For 11 crystals that contain titanium, mean nearest-neighbour distance, density of states near the Fermi level and density were calculated with PBEsol using Quantum ESPRESSO 7.5. The results are given below. The mean atomic mass follows directly from the composition and is not a calculation result.

| crystal | mean nearest-neighbour distance (Å) | mean atomic mass (u) | DOS within 0.2 eV of the Fermi level (states/eV per atom) | density (g/cm³) |
|---|---|---|---|---|
| Ti2GeC (P6_3/mmc) | 2.26 | 45 | 0.4 | 5.762 |
| TiMoSi4 (Amm2) | 2.49 | 43 | 0.6 | 5.124 |
| TiAlPd2 (Heusler) | 2.68 | 72 | 0.8 | 8.097 |
| Ti2TaNbN4 (R3m) | 2.13 | 53 | 0.4 | 8.919 |
| TiN (zinc blende) | 1.97 | 31 | 0.4 | 4.362 |
| ZrTi2 (P6/mmm) | 2.78 | 62 | 1.1 | 5.554 |
| TiAl (Pmmm) | 2.81 | 37 | 1.0 | 3.813 |
| KTiSe2 (R3m) | 2.74 | 61 | 0.5 | 4.427 |
| TiPdSi2 (P4/mmm) | 2.65 | 53 | 0.5 | 6.315 |
| Sr2ZrTiS6 (P4/mmm) | 2.58 | 51 | 0.2 | 3.712 |
| TiMoSiC (P6_3mc) | 2.23 | 46 | 0.4 | 6.117 |

TiAl has the largest mean nearest-neighbour distance, at 2.81 Å. TiN has the smallest, at 1.97 Å. Mean nearest-neighbour distance and density of states near the Fermi level tend to move together here. Crystals with a larger mean nearest-neighbour distance mostly show a higher density of states near the Fermi level. The tendency does not hold for Sr2ZrTiS6 compared with Ti2TaNbN4. With mean nearest-neighbour distance values of 2.58 Å and 2.13 Å, their densities of states near the Fermi level are 0.2 states/eV per atom and 0.4 states/eV per atom, so the density of states near the Fermi level of Sr2ZrTiS6 is lower.